### Comparing effective hole mass and band gap in crystals that contain selenium

We calculated the effective hole mass and band gap of 6 crystals that contain selenium with PBEsol, using GPAW. The results are shown in the table below. The atomic positions and cell shapes come from an earlier relaxation with r2SCAN+rVV10. The mean atomic mass is not a result of the calculations. It follows directly from the chemical formula.

| crystal | mean atomic mass (u) | hole mass (mₑ) | band gap (eV) |
|---|---|---|---|
| Ge2SeS (P2_1/c) | 64 | 1.1 | 0.86 |
| Ge2SeS (P1) | 64 | 1.1 | 0.90 |
| Ge4Te2SeS (Pm) | 82 | 0.2 | 0.40 |
| Ge2TeSe (Pmn2_1) | 88 | 0.2 | 0.38 |
| Ge2TeSe (P2_1/m) | 88 | 0.5 | 0.46 |
| W3Te4Se2 (P3m1) | 136 | 0.6 | 0.43 |

The band gap and the effective hole mass tend to go together here. In most cases, a crystal whose band gap is larger also has an effective hole mass that is larger, although there can be exceptions. We can see an exception when we compare Ge2TeSe (P2_1/m) with W3Te4Se2. Ge2TeSe (P2_1/m) has the larger band gap (0.46 eV against 0.43 eV), and yet its effective hole mass of 0.5 mₑ is smaller than the 0.6 mₑ of W3Te4Se2.